Below are the elastic constant C44, minimum optical phonon frequency, Young's modulus and elastic constant C33 of 14 crystals that contain scandium. All values were calculated at the MACE-MPA-0 level with MACE 0.3.16.

```
crystal     structure  C44 (GPa)  min. optical phonon at Γ (cm⁻¹)  Young's modulus (GPa)  C33 (GPa)
MgScPtSi       P6_3mc       51.8                            77.50                 138.13      192.9
LaScIn2O6       P-6m2       27.2                          −163.45                  48.32      173.3
ScAl3Cd2O8       R-3m       54.6                           121.20                 170.68      342.4
YSc2GaN4         R-3m       93.9                            77.94                 247.64      362.3
LuScIn2O6       P-3m1       66.3                          −108.41                 150.06      215.3
ScAl2InO6       P-3m1      125.4                           109.90                 242.94      299.5
Lu2ScGaS6       P-6m2       32.0                           −94.53                  61.85      106.1
Li2ScTaCo4       R-3m       45.6                            90.85                 140.03      229.6
Sc5GaN6         P-3m1      121.0                            86.03                 334.14      422.3
Sc3AlInN5         R3m      106.5                            92.13                 297.75      377.5
ScAuS2           R-3m       15.4                            84.54                  66.37      275.2
ScFe5          P6/mmm       80.6                           118.53                 196.68      255.1
ScInN2         P4/mmm      119.7                           145.53                 285.40      307.0
Sc4GaN5          I4/m      149.1                            79.04                 322.63      353.6
```

LaScIn2O6 shows the lowest Young's modulus (48.32 GPa), and Sc5GaN6 the highest (334.14 GPa). As a rule, though not without exceptions, a higher Young's modulus goes together with a higher elastic constant C44 in this table. An exception is Sc3AlInN5: its Young's modulus (297.75 GPa) is higher than that of ScAl2InO6 (242.94 GPa), yet its elastic constant C44 (106.5 GPa) is lower than that of ScAl2InO6 (125.4 GPa). Any negative entry among the phonon frequencies represents an imaginary mode. Its presence means that this form of the structure is not stable.